This table lists the distance to the site's neighbours, density of states near the Fermi level and change in volume per atom of 10 point defects in crystals that contain rhodium, calculated with HSE06 in the unnamed plane-wave code.

| crystal | crystal structure | defect | mean distance to neighbours (Å) | DOS within 0.4 eV of the Fermi level (states/eV per atom) | change in volume (%) |
|---|---|---|---|---|---|
| RhSn2 | I4/mcm | Bi-doped, cell of 24 atoms | 3.255 | 0.3 | 1.1 |
| Ti2Rh | I4/mmm | 10% Nb | 2.902 | 0.3 | 1.0 |
| Pt5Rh | P4/mmm | Pd-doped, cell of 54 atoms | 2.746 | 1.1 | −0.1 |
| Rh3W | P6_3/mmc | Ni-doped, cell of 24 atoms | 2.667 | 0.5 | −0.8 |
| Rh | fcc | 12.5% V | 2.662 | 0.8 | −1.1 |
| AlRh | CsCl type | Pt-doped, cell of 32 atoms | 2.611 | 0.3 | 0.6 |
| Rh3Se8 | R-3 | Ga-doped, cell of 33 atoms | 2.599 | 0.3 | 1.4 |
| TaAl5Rh4 | P4/mmm | Ge-doped, cell of 40 atoms | 2.550 | 0.3 | 0.2 |
| Cr3Rh | Pm-3n | Cu-doped, cell of 32 atoms | 2.460 | 0.8 | −0.5 |
| Al4Ni3Rh | P4/mmm | Mn-doped, cell of 32 atoms | 2.451 | 0.3 | 0.0 |

On the whole, a higher density of states near the Fermi level goes along with a smaller change in volume per atom in this table. Pd-doped Pt5Rh and Ni-doped Rh3W go against the trend. With 1.1 states/eV per atom against 0.5 states/eV per atom, Pd-doped Pt5Rh has the higher density of states near the Fermi level, yet its change in volume per atom of −0.1 % is larger than the −0.8 % of Ni-doped Rh3W. The change in volume per atom ranges from −1.1 % for Rh with 12.5% V up to 1.4 % for Ga-doped Rh3Se8.